Below are volume per atom and lattice parameter c for 8 crystals of the WC type. They come from calculations with vdW-DF-cx, carried out in VASP. Unlike the other columns, the mean atomic mass is taken from the formula rather than calculated.

| crystal | volume per atom (Å³) | mean atomic mass (u) | c (Å) |
|---|---|---|---|
| RuMo | 14.347 | 98.5 | 4.41 |
| MoP | 14.259 | 63.5 | 3.19 |
| HfN | 11.739 | 96.2 | 2.89 |
| TaN | 10.728 | 97.5 | 2.88 |
| NbN | 10.713 | 53.5 | 2.87 |
| WN | 10.142 | 98.9 | 2.89 |
| MoN | 9.966 | 55.0 | 2.83 |
| VN | 8.408 | 32.5 | 2.63 |

RuMo has the largest lattice parameter c here, at 4.41 Å, and VN the smallest, at 2.63 Å. Broadly, a larger lattice parameter c comes with a larger volume per atom in this table, although the pattern is not strict. Compare WN and TaN: lattice parameter c 2.89 Å and 2.88 Å, volume per atom 10.142 Å³ and 10.728 Å³. Here the crystal with the larger lattice parameter c has the smaller volume per atom, against the trend. For the 3 entries that contain molybdenum, the mean lattice parameter c is 3.48 Å. The remaining entries give 2.83 Å. For VN 2.63 Å, NbN 2.87 Å, TaN 2.88 Å, only one element changes, moving down a group, and the lattice parameter c rises throughout.